Table of effective hole mass, mean nearest-neighbour distance, effective electron mass and formation energy for crystals of three elements

This table gives effective hole mass, mean nearest-neighbour distance, effective electron mass and formation energy for 11 crystals of three elements. Calculations done in VASP at the SCAN level.

```json
[
  {"crystal": "CsClO3 (R3m)", "hole mass (mₑ)": 3.081, "mean nearest-neighbour distance (Å)": 1.83, "electron mass (mₑ)": 1.385, "formation energy (eV/atom)": -0.904},
  {"crystal": "TiNiGe (half-Heusler)", "hole mass (mₑ)": 0.804, "mean nearest-neighbour distance (Å)": 2.42, "electron mass (mₑ)": 0.850, "formation energy (eV/atom)": -0.823},
  {"crystal": "ScInN2 (R-3m)", "hole mass (mₑ)": 0.420, "mean nearest-neighbour distance (Å)": 2.27, "electron mass (mₑ)": 0.723, "formation energy (eV/atom)": -1.040},
  {"crystal": "HfSi2C3 (P6_3mc)", "hole mass (mₑ)": 0.516, "mean nearest-neighbour distance (Å)": 1.93, "electron mass (mₑ)": 0.639, "formation energy (eV/atom)": -0.181},
  {"crystal": "Si3SnO8 (Immm)", "hole mass (mₑ)": 1.341, "mean nearest-neighbour distance (Å)": 1.80, "electron mass (mₑ)": 0.361, "formation energy (eV/atom)": -2.560},
  {"crystal": "Mg2PI (P3m1)", "hole mass (mₑ)": 0.451, "mean nearest-neighbour distance (Å)": 2.64, "electron mass (mₑ)": 0.353, "formation energy (eV/atom)": -0.965},
  {"crystal": "YAlN2 (R-3m)", "hole mass (mₑ)": 0.456, "mean nearest-neighbour distance (Å)": 2.20, "electron mass (mₑ)": 0.337, "formation energy (eV/atom)": -1.517},
  {"crystal": "Al3SbAs2 (P3m1)", "hole mass (mₑ)": 0.243, "mean nearest-neighbour distance (Å)": 2.49, "electron mass (mₑ)": 0.330, "formation energy (eV/atom)": -0.430},
  {"crystal": "ZnPbTe2 (P-4m2)", "hole mass (mₑ)": 0.395, "mean nearest-neighbour distance (Å)": 2.78, "electron mass (mₑ)": 0.232, "formation energy (eV/atom)": -0.251},
  {"crystal": "MgCd3O4 (Amm2)", "hole mass (mₑ)": 0.441, "mean nearest-neighbour distance (Å)": 2.07, "electron mass (mₑ)": 0.174, "formation energy (eV/atom)": -1.577},
  {"crystal": "In2AsP (Pmn2_1)", "hole mass (mₑ)": 0.092, "mean nearest-neighbour distance (Å)": 2.57, "electron mass (mₑ)": 0.036, "formation energy (eV/atom)": -0.318}
]
```

Most crystals here follow one pattern. The larger the effective electron mass, the larger the effective hole mass. A few break it. Compare ScInN2 and YAlN2. ScInN2 has the larger effective electron mass, 0.723 mₑ against 0.337 mₑ. But its effective hole mass is smaller, 0.420 mₑ against 0.456 mₑ. Split the table. The 3 crystals that contain oxygen have a mean effective hole mass of 1.621 mₑ. The remaining ones have 0.422 mₑ.